The table lists the density, elastic constant C11, mean nearest-neighbour distance and Young's modulus of 9 crystals of three elements. All values were calculated with PBEsol in VASP 6.6.1.

| crystal | density (g/cm³) | C11 (GPa) | mean nearest-neighbour distance (Å) | Young's modulus (GPa) |
|---|---|---|---|---|
| AlAsO4 (P3_221) | 3.30 | 50 | 1.7065 | 56.9 |
| Al3AsN2 (P3m1) | 3.76 | 192 | 1.9881 | 114.2 |
| TiWC (P3m1) | 10.96 | 475 | 2.1038 | 324.3 |
| HfTi3N4 (Pm-3m) | 7.91 | 652 | 2.1484 | 471.0 |
| Cd4TeS3 (P-4m2) | 5.19 | 85 | 2.5712 | 43.6 |
| RbNiCl3 (P6_3/mmc) | 3.50 | 35 | 2.5806 | 18.5 |
| FeRu2Sn (Heusler) | 10.77 | 319 | 2.6623 | 251.2 |
| Ag3SbTe4 (Pm-3m) | 7.84 | 154 | 2.9362 | 48.7 |
| Cs2TeI6 (Fm-3m) | 4.90 | 17 | 3.1934 | 15.4 |

HfTi3N4 has the highest Young's modulus in the table, at 471.0 GPa. Cs2TeI6 has the lowest, at 15.4 GPa. Crystals with a higher Young's modulus mostly have a higher elastic constant C11 as well. AlAsO4 is an exception. Its Young's modulus is higher than that of Cd4TeS3, 56.9 GPa against 43.6 GPa. Yet its elastic constant C11 is lower, 50 GPa against 85 GPa. The mean Young's modulus is 35.9 GPa for the 3 crystals that contain tellurium. It is 206.0 GPa for the remaining ones.